## Crystals that contain sodium: volume per atom, Young's modulus and Poisson's ratio

So what we're looking at is volume per atom, Young's modulus and Poisson's ratio for 15 crystals that contain sodium, all calculated with PBEsol in VASP 6.6.1.

| crystal | structure | volume per atom (Å³) | Young's modulus (GPa) | Poisson's ratio |
|---|---|---|---|---|
| NaCu2 | cubic Laves | 15.07 | 94.92 | 0.273 |
| Na3ScIn2S6 | C2/m | 20.45 | 77.14 | 0.254 |
| KNaAlGaTe4 | I222 | 29.48 | 33.51 | 0.259 |
| Na3Li | Fm-3m | 32.21 | 8.08 | 0.346 |
| Na3In2CoO6 | C2/m | 11.45 | 156.67 | 0.263 |
| Na7LiS4 | P-43m | 22.05 | 43.12 | 0.266 |
| Na3LiF4 | Pm-3m | 11.51 | 86.39 | 0.232 |
| Na2GaIn | F-43m | 22.17 | 35.07 | 0.288 |
| NaGa2AgTe4 | I-4 | 31.68 | 20.58 | 0.406 |
| CsNaNb2O6 | P4/mmm | 13.01 | 272.32 | 0.256 |
| NaSbTe2 | R-3m | 30.88 | 44.36 | 0.263 |
| Na9Sb2P | Immm | 24.20 | 33.86 | 0.257 |
| NaPt2S3 | R-3m | 20.32 | 45.19 | 0.313 |
| NaBiS2 | R-3m | 23.44 | 66.12 | 0.250 |
| Na4H3F | Pm-3m | 13.29 | 53.85 | 0.196 |

For volume per atom, the two ends are Na3Li at 32.21 Å³ and Na3In2CoO6 at 11.45 Å³. Now compare Young's modulus with volume per atom: crystals with a higher Young's modulus mostly have a smaller volume per atom. Not every crystal fits, though. Na3ScIn2S6 has a Young's modulus of 77.14 GPa against 53.85 GPa for Na4H3F, but its volume per atom, at 20.45 Å³, is larger than the 13.29 Å³ of Na4H3F. Take the 3 crystals that contain tellurium. Their mean volume per atom is 30.68 Å³. For the remaining crystals it's 19.10 Å³. Compare NaSbTe2 and NaPt2S3. Their Young's modulus is nearly the same, 44.36 GPa and 45.19 GPa, but their volume per atom differs clearly, 30.88 Å³ against 20.32 Å³.